## A computational survey of band gaps in crystals of space group C2 that contain oxygen

The band gaps of 7 crystals of space group C2 that contain oxygen were determined by SCAN calculations in GPAW and are presented below. The geometries used here were obtained from an earlier relaxation with r2SCAN. The mean atomic mass is not a computed quantity but follows directly from the chemical formula.

```
crystal,band gap (eV),mean atomic mass (u)
Ge3SnO7,1.711,40.78
SiGeS2O2,3.074,32.81
Ga3As2PO12,4.253,32.33
MgGe3O7,3.477,32.20
Ga3AsP2O12,4.603,29.89
Ti2GeO6,4.314,29.37
Si2GeO6,5.500,24.98
```

- The band gap ranges from 1.711 eV for Ge3SnO7 to 5.500 eV for Si2GeO6.
- The mean atomic mass generally runs counter to the band gap, being lower in crystals whose band gap is larger.
- One departure from the trend concerns Ga3As2PO12 and MgGe3O7: the band gap of Ga3As2PO12 is larger (4.253 eV versus 3.477 eV), yet its mean atomic mass (32.33 u) is higher than that of MgGe3O7 (32.20 u).